## Calculated mean nearest-neighbour distance, density and band gap of crystals that contain tin

We calculated the mean nearest-neighbour distance, density and band gap of 16 crystals that contain tin with rev-vdW-DF2, using VASP, and collected the results in the table.

```
crystal	mean nearest-neighbour distance (Å)	density (g/cm³)	band gap (eV)
ZrSnCl6 (P-31m)	2.5329	2.894	2.4
CdSnBr4 (C2/m)	2.8484	4.835	2.2
Ge3SnCl8 (P-6m2)	2.7578	3.009	2.0
SnPS3 (R-3)	2.2268	3.401	1.5
MgSn2O3 (P4/nmm)	2.1652	4.863	1.2
SnPbO2 (Imma)	2.2571	7.714	0.6
GeSn3O4 (P4mm)	2.1921	6.020	0.5
Sc2CdSnO6 (P-3m1)	2.0531	5.275	0.2
Ge2Sn3Se5S5 (P3m1)	2.6049	5.049	0.1
Sn4Te5S3 (Pm)	2.7856	5.909	0.0
ZrSn3Se8 (Cm)	2.7235	5.702	0.0
VW2SnS8 (Imm2)	2.4232	5.800	0.0
Cd4SnTe4Se (R3m)	3.0000	6.909	0.0
Zr2SnTe6 (P-3m1)	2.9271	6.392	0.0
VSnBiTe4 (R3m)	2.9469	6.995	0.0
LaNi2Sn2 (I4/mmm)	2.6968	7.893	0.0
```

Crystals with a larger band gap mostly have a lower density. An exception is SnPbO2: its band gap is larger than that of ZrSn3Se8 (0.6 eV against 0.0 eV), yet its density is higher (7.714 g/cm³ against 5.702 g/cm³).